Table of volume per atom and density for crystals that contain platinum

This page collects 7 crystals that contain platinum together with their volume per atom and density, which we calculated with PBE using GPAW. The mean atomic mass in the table was not calculated but simply worked out from each formula. It is worth remembering that PBE usually overestimates volumes slightly, and the densities are correspondingly slightly too low.

| crystal | structure | volume per atom (Å³) | density (g/cm³) | mean atomic mass (u) |
|---|---|---|---|---|
| AuPt3 | Cu3Au type | 16.211 | 20.03 | 195.6 |
| AgPt | P3m1 | 16.443 | 15.30 | 151.5 |
| Cu2Pt | C2/m | 13.403 | 13.31 | 107.4 |
| FeNiPdPt | Pmmm | 13.683 | 12.62 | 104.0 |
| Cu3Pt | P2/m | 13.237 | 12.10 | 96.4 |
| Al3CuPt | P-3m1 | 15.865 | 7.11 | 67.9 |
| Al8CoCuPtRh | Cmmm | 16.664 | 5.28 | 53.0 |

The largest volume per atom in the table belongs to Al8CoCuPtRh (16.664 Å³), and the smallest to Cu3Pt (13.237 Å³). We could not find any clear connection between the volume per atom and the mean atomic mass in these crystals.